The unnamed code was used with r2SCAN+rVV10 for all entries. The table holds minimum direct gap and mean nearest-neighbour distance. It covers 9 films with (11-20) faces.

| crystal | crystal structure | film | minimum direct gap (eV) | mean nearest-neighbour distance (Å) |
|---|---|---|---|---|
| RbPb2AsBr2(11-20) | P-6m2 | 6.4 Å | 0.8 | 3.028 |
| ZnInAsTe(11-20) | R3m | 6.4 Å | 1.0 | 2.516 |
| Al4SbAsP2(11-20) | R3m | 10.0 Å | 1.1 | 2.393 |
| In2O3(11-20) | R-3c | 5.5 Å | 1.3 | 2.076 |
| HgZnTe2(11-20) | R3m | 9.0 Å | 1.4 | 2.647 |
| InGaZnO4(11-20) | R3m | 5.0 Å | 1.6 | 1.929 |
| MgZnO2(11-20) | R3m | 4.8 Å | 2.4 | 1.887 |
| LaY3O6(11-20) | P3m1 | 7.4 Å | 3.3 | 2.198 |
| LiTaO3(11-20) | R3c | 7.8 Å | 3.6 | 1.896 |

There is an inverse trend here. Where the minimum direct gap is larger, the mean nearest-neighbour distance is mostly smaller. An exception is HgZnTe2(11-20) compared with Al4SbAsP2(11-20). Its minimum direct gap is larger: 1.4 eV versus 1.1 eV. Its mean nearest-neighbour distance is larger: 2.647 Å versus 2.393 Å. Group the crystals by whether they contain oxygen. The 5 that do average 2.4 eV in minimum direct gap. The others average 1.1 eV.